For 10 crystals of space group P-6m2, the densities of states near the Fermi level listed in the table are results of calculations carried out with FLEUR MaX-R8.1 at the LDA (VWN) level. Before these calculations, all structures were relaxed using PBE+D3(BJ). Mean atomic masses are included for reference and follow from the formulas rather than from any calculation.

```
crystal     mean atomic mass (u)  DOS within 0.2 eV of the Fermi level (states/eV per atom)
WSnSe4                     103.1                                                       0.31
PtSeS                      102.0                                                       0.57
HfWSe2S2                    97.4                                                       0.20
ScSbTe2Se2                  96.6                                                       0.65
RuWAs2Cl2                   84.3                                                       0.49
WMoP2Br2                    83.6                                                       0.89
NbWSe2S2                    83.1                                                       0.48
YNbSe4                      82.9                                                       1.14
NbMoI2N2                    78.4                                                       0.70
NbMoBr2N2                   62.8                                                       0.88
```

Of the crystals in the table, YNbSe4 has the highest density of states near the Fermi level, at 1.14 states/eV per atom, while HfWSe2S2 has the lowest, at 0.20 states/eV per atom. Taken together, the entries show the mean atomic mass falling as the density of states near the Fermi level grows in most cases, so that a higher density of states near the Fermi level mostly goes with a lower mean atomic mass. One departure from the trend concerns ScSbTe2Se2 and NbWSe2S2. Although the density of states near the Fermi level of ScSbTe2Se2 is higher, at 0.65 states/eV per atom compared with 0.48 states/eV per atom, its mean atomic mass is higher, 96.6 u against 83.1 u. A similar exception appears for WMoP2Br2 and NbMoI2N2. Here WMoP2Br2 shows the higher density of states near the Fermi level (0.89 states/eV per atom versus 0.70 states/eV per atom), and yet the mean atomic mass of WMoP2Br2, 83.6 u, is higher than the 78.4 u obtained for NbMoI2N2. WMoP2Br2 and NbMoBr2N2 have nearly the same density of states near the Fermi level, 0.89 states/eV per atom and 0.88 states/eV per atom, but clearly different mean atomic masses, 83.6 u and 62.8 u.